For 15 crystals of space group C2, the band gaps were calculated with PBE0@PBE using GPAW 26.7.0, and the results are gathered in the following table. Structural relaxation had been performed earlier with r2SCAN, and the resulting crystal structures were used as they were. The mean atomic mass requires no calculation, since it is fixed by the chemical formula alone.

```json
[
  {"crystal": "Cs2GePbO4", "mean atomic mass (u)": 76, "band gap (eV)": 4.4},
  {"crystal": "Al2Ga2SbAs2P", "mean atomic mass (u)": 62, "band gap (eV)": 2.1},
  {"crystal": "Zr2TeS3", "mean atomic mass (u)": 68, "band gap (eV)": 2.9},
  {"crystal": "Si2SnO6", "mean atomic mass (u)": 30, "band gap (eV)": 6.1},
  {"crystal": "K2GePbO4", "mean atomic mass (u)": 53, "band gap (eV)": 4.8},
  {"crystal": "Rb2GePbO4", "mean atomic mass (u)": 64, "band gap (eV)": 4.6},
  {"crystal": "Si2GeO6", "mean atomic mass (u)": 25, "band gap (eV)": 7.6},
  {"crystal": "CdGe2SnO7", "mean atomic mass (u)": 44, "band gap (eV)": 4.4},
  {"crystal": "Sn2TeS3", "mean atomic mass (u)": 77, "band gap (eV)": 3.0},
  {"crystal": "GaIn3Hg2Se8", "mean atomic mass (u)": 103, "band gap (eV)": 2.2},
  {"crystal": "Si4GeSnO12", "mean atomic mass (u)": 28, "band gap (eV)": 6.6},
  {"crystal": "Sn2SeS3", "mean atomic mass (u)": 69, "band gap (eV)": 3.4},
  {"crystal": "Si2GeCO8", "mean atomic mass (u)": 22, "band gap (eV)": 7.6},
  {"crystal": "LuYTa2O8", "mean atomic mass (u)": 63, "band gap (eV)": 6.7},
  {"crystal": "Al2GaIn2Sb4As", "mean atomic mass (u)": 92, "band gap (eV)": 1.4}
]
```

A steady decline in the band gap is found along K2GePbO4 4.8 eV, Rb2GePbO4 4.6 eV, Cs2GePbO4 4.4 eV, where one element is exchanged for the next one down its group. In most cases, a crystal whose band gap is larger than that of another has the lower mean atomic mass of the two, though some pairs depart from this pattern.

An exception can be seen in Cs2GePbO4 compared with Al2Ga2SbAs2P, since Cs2GePbO4 has a larger band gap (4.4 eV as opposed to 2.1 eV) but a higher mean atomic mass (76 u as opposed to 62 u). The comparison of LuYTa2O8 with CdGe2SnO7 gives a further exception. Here the larger band gap belongs to LuYTa2O8 (6.7 eV, against 4.4 eV for CdGe2SnO7), while the mean atomic mass of LuYTa2O8, at 63 u, is higher than the 44 u found for CdGe2SnO7. The 9 crystals that contain oxygen have a mean band gap of 5.9 eV, while the remaining ones have a mean of 2.5 eV.